The table lists effective hole mass and minimum direct gap for 17 crystals of three elements. I calculated all values with LDA (VWN) in FLEUR. The geometries come from an earlier rev-vdW-DF2 relaxation.

| crystal | structure | hole mass (mₑ) | minimum direct gap (eV) |
|---|---|---|---|
| In2PI | P-6m2 | 5.076 | 0.72 |
| Zn2GeO3 | P3m1 | 1.894 | 1.04 |
| Lu2Ge2O5 | P-3m1 | 1.846 | 0.83 |
| MgGeO2 | P4mm | 1.684 | 2.12 |
| ZnSnO2 | P2_1/m | 1.278 | 1.42 |
| MoTeSe | P6_3mc | 1.178 | 1.23 |
| WMoO4 | P-3m1 | 0.510 | 1.21 |
| Ba2Bi2Se5 | P-3m1 | 0.508 | 0.41 |
| TiPtS4 | P2/m | 0.469 | 0.40 |
| Ge2SeS | P2_1/m | 0.464 | 1.02 |
| Ge4SeS3 | Pm | 0.462 | 1.08 |
| Tl2ICl | Amm2 | 0.346 | 1.49 |
| Sn4SeS3 | Pm | 0.344 | 0.83 |
| In2ICl | Amm2 | 0.322 | 1.16 |
| GeSnS2 | Pmn2_1 | 0.311 | 1.10 |
| Pb2SeS | Amm2 | 0.212 | 0.79 |
| GeBi4Te7 | P-3m1 | 0.084 | 0.36 |

MgGeO2 has the largest minimum direct gap in the table, 2.12 eV. GeBi4Te7 has the smallest, 0.36 eV. There is no obvious link between the minimum direct gap and the effective hole mass in these data. 5 crystals contain oxygen. Their minimum direct gap averages 1.32 eV, against 0.88 eV for the remaining ones.